For 8 crystals that contain aluminium, the band gap and effective hole mass were calculated with mBJ using VASP 6.6.1. The results are given in the table. All crystal structures were relaxed beforehand with PBE. Unlike the other columns, the mean atomic mass was derived from the formula.

| crystal | band gap (eV) | mean atomic mass (u) | hole mass (mₑ) |
|---|---|---|---|
| YAlN2 (P3m1) | 2.9 | 36.0 | 2.314 |
| Li4AlGa2InO8 (C2) | 4.8 | 27.3 | 2.148 |
| HfAl2PbO6 (Imm2) | 4.2 | 53.6 | 1.465 |
| SrTiAl2O6 (I-42m) | 2.1 | 28.5 | 1.298 |
| SrZrAl2O6 (I-42m) | 3.8 | 32.9 | 1.196 |
| InAlN2 (R3m) | 1.3 | 42.5 | 0.615 |
| Al2AsP (R3m) | 2.1 | 40.0 | 0.344 |
| Al4GaIn3As2P6 (Cm) | 1.8 | 53.6 | 0.327 |

A larger band gap is mostly accompanied by a larger effective hole mass in this table. One deviation concerns HfAl2PbO6 and YAlN2: with 4.2 eV against 2.9 eV, HfAl2PbO6 has the larger band gap, yet its effective hole mass, 1.465 mₑ, is smaller than the 2.314 mₑ of YAlN2. The effective hole mass ranges from 0.327 mₑ for Al4GaIn3As2P6 to 2.314 mₑ for YAlN2.